### Calculated elastic constant C33 and Debye temperature of crystals of three elements

Listed below are the elastic constant C33 and Debye temperature of 14 crystals of three elements. All values were calculated at the CHGNet 0.3.0 level, with the chgnet package used throughout.

```
crystal,C33 (GPa),elastic Debye temperature (K)
NiBiO3 (R3m),125.38,316.6
InCuTe2 (I-42d),41.94,58.1
FeSbO4 (I4_1md),281.75,465.2
GaInN2 (P3m1),214.99,352.1
Pb3Te2Se (P-3m1),34.97,65.5
TaVO4 (I-4m2),143.76,348.1
BaCd2As2 (P-3m1),38.11,92.7
GaIn3N4 (R3m),197.97,278.6
CdCoO2 (P4/mmm),200.23,339.5
CrReO6 (P4/mmm),318.79,548.3
ScFe3O6 (R3),183.76,497.2
LiNbO3 (R-3),88.05,298.5
TiNiO3 (R-3),185.89,513.1
CrFe3O6 (R3),183.37,503.5
```

Among the crystals listed, the elastic constant C33 is highest for CrReO6, at 318.79 GPa, and lowest for Pb3Te2Se, at 34.97 GPa. Crystals with a higher Debye temperature tend to have a higher elastic constant C33 as well.

TaVO4 goes against this: its Debye temperature is higher than that of GaIn3N4 (348.1 K against 278.6 K), yet its elastic constant C33 is lower (143.76 GPa against 197.97 GPa). A further exception is observed for CrFe3O6 and CdCoO2: the Debye temperature of CrFe3O6 is higher (503.5 K against 339.5 K), but its elastic constant C33 is lower than that of CdCoO2 (183.37 GPa against 200.23 GPa).